# Values of electron affinity, ionisation energy and band gap in a set of sheets that contain tellurium

The table lists the electron affinity, ionisation energy and band gap of 6 sheets that contain tellurium, calculated with r2SCAN+rVV10 in VASP 6.6.1. Before the property calculations, each structure was relaxed with r2SCAN+D3(BJ).

| crystal | form | electron affinity (eV) | ionisation energy (eV) | band gap (eV) |
|---|---|---|---|---|
| ThTe3 | 2 layers | 4.95 | 5.782 | 0.84 |
| Hf2TeSe2S | single layer | 4.84 | 5.247 | 0.41 |
| HfTeSe | single layer | 4.75 | 4.974 | 0.22 |
| CrGeTe3 | 2 layers | 4.58 | 5.196 | 0.61 |
| CrSiTe3 | 2 layers | 4.57 | 5.231 | 0.66 |
| Bi2Te2S | parallel, Te over Te | 4.51 | 5.533 | 1.03 |

The ionisation energy is highest for ThTe3, at 5.782 eV, and lowest for HfTeSe, at 4.974 eV. A higher ionisation energy mostly goes with a larger band gap, though not in every case. The trend does not hold for ThTe3 and Bi2Te2S, among others: ThTe3 has the higher ionisation energy of the two (5.782 eV against 5.533 eV) but a smaller band gap (0.84 eV against 1.03 eV).